The table lists longitudinal speed of sound and Young's modulus for 9 crystals that contain antimony. All values were obtained from LDA calculations in the unnamed code.

\begin{tabular}{lrrr}
\hline
crystal & structure & longitudinal speed of sound (km/s) & Young's modulus (GPa) \\
\hline
In4Bi3Sb & P-43m & 3.0 & 41 \\
In4SbAs3 & P-43m & 3.9 & 66 \\
In4SbP3 & P-43m & 4.4 & 76 \\
In4SbN3 & P-43m & 4.5 & 72 \\
NiCuPdSb & Pmmm & 4.8 & 132 \\
Ga2In2SbP3 & Cmm2 & 4.8 & 91 \\
Ga3InSbP3 & R3m & 5.1 & 103 \\
MnCo2Sb & Heusler & 5.1 & 120 \\
NaSbO3 & cubic perovskite & 7.7 & 280 \\
\hline
\end{tabular}

With 280 GPa, the Young's modulus of NaSbO3 is the highest in the set. At the other end, In4Bi3Sb has 41 GPa. Where the longitudinal speed of sound is higher, the Young's modulus is usually higher too. This does not hold for Ga3InSbP3 and NiCuPdSb: Ga3InSbP3 has the higher longitudinal speed of sound (5.1 km/s against 4.8 km/s), but its Young's modulus is lower (103 GPa against 132 GPa). The 6 crystals that contain indium have a mean Young's modulus of 75 GPa, the others 177 GPa. Down the group in the series In4SbN3 72 GPa, In4SbP3 76 GPa, In4SbAs3 66 GPa, Young's modulus does not change in one direction throughout.

Calculations of this kind do not show whether all of these crystals can be made, and some exist only on paper.